The table below lists the density of states near the Fermi level and interlayer binding energy of 7 sheets that contain tellurium, which I calculated with PBE+D3(BJ) in VASP.

```
crystal                              form  DOS within 0.2 eV of the Fermi level (states/eV per atom)  binding energy of the two layers (J/m²)
TaTeS                  parallel, S over S                                                      0.707                                   0.6411
Pt2TeSe              parallel, Se over Pt                                                      0.565                                   0.6948
TiTe2                parallel, Te over Ti                                                      0.487                                   0.5066
SiTe2             turned 180°, Te over Te                                                      0.454                                   0.2625
ZrTe2    turned 180°, Te over a deeper Te                                                      0.339                                   0.4741
ZrTeSe            turned 180°, Se over Se                                                      0.263                                   0.4073
HfTeS                 parallel, Te over S                                                      0.220                                   0.2776
```

Of all entries, TaTeS shows the highest density of states near the Fermi level (0.707 states/eV per atom), while HfTeS shows the lowest density of states near the Fermi level (0.220 states/eV per atom). Crystals with a higher density of states near the Fermi level tend to have a higher interlayer binding energy as well, though not in every case. One exception is SiTe2: its density of states near the Fermi level is higher than that of ZrTeSe (0.454 states/eV per atom against 0.263 states/eV per atom), yet its interlayer binding energy is lower (0.2625 J/m² against 0.4073 J/m²).